# The effective electron mass and band gap of crystals that contain antimony from calculations

We use SIESTA with PBEsol to calculate the effective electron mass and band gap of 6 crystals that contain antimony. The table shows the results. The calculations use crystal structures that we relax beforehand with r2SCAN.

| crystal | electron mass (mₑ) | band gap (eV) |
|---|---|---|
| TaSbO5 (I4mm) | 0.95 | 1.8 |
| Nb2SbPO10 (Pm) | 0.75 | 0.3 |
| NbAl2SbO8 (Cm) | 0.60 | 2.8 |
| Ba2LaSbO6 (C2/m) | 0.57 | 3.9 |
| NaSb3H2O9 (P-1) | 0.40 | 1.8 |
| Zr2Pb4Sb2O13 (Imm2) | 0.37 | 1.5 |

At 3.9 eV, the band gap of Ba2LaSbO6 is the largest band gap in the table. The smallest band gap belongs to Nb2SbPO10, with 0.3 eV. The effective electron mass does not follow the band gap in any clear way here.